Computed lattice parameter a, Poisson's ratio and Young's modulus for a set of crystals of space group P-43m

The following values of lattice parameter a, Poisson's ratio and Young's modulus for 8 crystals of space group P-43m are calculated, not measured. The calculations used PBEsol+D3(BJ) as implemented in VASP 6.6.1. No calculation is needed for the mean atomic mass, which is determined by the formula.

```json
[
  {"crystal": "ZnCd3S4", "a (Å)": 5.6584, "Poisson's ratio": 0.3717, "mean atomic mass (u)": 66, "Young's modulus (GPa)": 54.5},
  {"crystal": "ZnCd3Se4", "a (Å)": 5.9133, "Poisson's ratio": 0.3713, "mean atomic mass (u)": 90, "Young's modulus (GPa)": 46.3},
  {"crystal": "ZnCd3Te4", "a (Å)": 6.3072, "Poisson's ratio": 0.3543, "mean atomic mass (u)": 114, "Young's modulus (GPa)": 42.6},
  {"crystal": "In4SbAs3", "a (Å)": 6.1359, "Poisson's ratio": 0.3178, "mean atomic mass (u)": 101, "Young's modulus (GPa)": 61.4},
  {"crystal": "Al4AsP3", "a (Å)": 5.4775, "Poisson's ratio": 0.2843, "mean atomic mass (u)": 34, "Young's modulus (GPa)": 113.3},
  {"crystal": "Al4SbAs3", "a (Å)": 5.7503, "Poisson's ratio": 0.2819, "mean atomic mass (u)": 57, "Young's modulus (GPa)": 92.9},
  {"crystal": "Al4As3P", "a (Å)": 5.5787, "Poisson's ratio": 0.2815, "mean atomic mass (u)": 45, "Young's modulus (GPa)": 105.3},
  {"crystal": "Ga4SbAs3", "a (Å)": 5.7176, "Poisson's ratio": 0.2586, "mean atomic mass (u)": 78, "Young's modulus (GPa)": 101.6}
]
```

Crystals with a higher Young's modulus generally have a lower Poisson's ratio, though not without exception. ZnCd3S4 does not follow this pattern: its Young's modulus is higher than that of ZnCd3Te4 (54.5 GPa against 42.6 GPa), yet its Poisson's ratio is higher (0.3717 against 0.3543). Of the crystals listed, ZnCd3S4 has the highest Poisson's ratio (0.3717) and Ga4SbAs3 the lowest (0.2586).